Listed are 13 crystals of space group R3c with their formation energy, Poisson's ratio and elastic constant C44, each calculated with PBEsol in VASP 6.6.1.

| crystal | formation energy (eV/atom) | Poisson's ratio | C44 (GPa) |
|---|---|---|---|
| MgSiO3 | -2.77 | 0.236 | 142 |
| AlBiO3 | -2.21 | 0.257 | 72 |
| Na3AsS3 | -0.85 | 0.266 | 15 |
| ScAlO3 | -3.36 | 0.269 | 104 |
| AlGaS3 | -0.83 | 0.304 | 37 |
| HfZnO3 | -2.73 | 0.316 | 80 |
| ScGaO3 | -2.76 | 0.318 | 74 |
| AlInSe3 | -0.62 | 0.323 | 24 |
| ScInO3 | -2.62 | 0.327 | 71 |
| ZrCdO3 | -2.52 | 0.331 | 70 |
| CsGeF3 | -2.47 | 0.337 | 4 |
| AgNO3 | -0.35 | 0.349 | 11 |
| Au3AsS3 | -0.06 | 0.357 | 14 |

A higher elastic constant C44 mostly goes with a lower Poisson's ratio. The tendency does not hold for ScGaO3 and Na3AsS3: the elastic constant C44 of ScGaO3 is higher (74 GPa against 15 GPa), but its Poisson's ratio, 0.318, is higher than that of Na3AsS3, 0.266. ScAlO3 likewise departs from the trend. With a higher elastic constant C44 than AlBiO3 (104 GPa against 72 GPa), it has a Poisson's ratio that is higher, 0.269 against 0.257. Along the series ScAlO3 0.269, ScGaO3 0.318, ScInO3 0.327, in which one element moves down its group, the Poisson's ratio rises at every step. The elastic constant C44 hardly separates AlBiO3 from ScInO3, at 72 GPa and 71 GPa, while the Poisson's ratio does, at 0.257 and 0.327.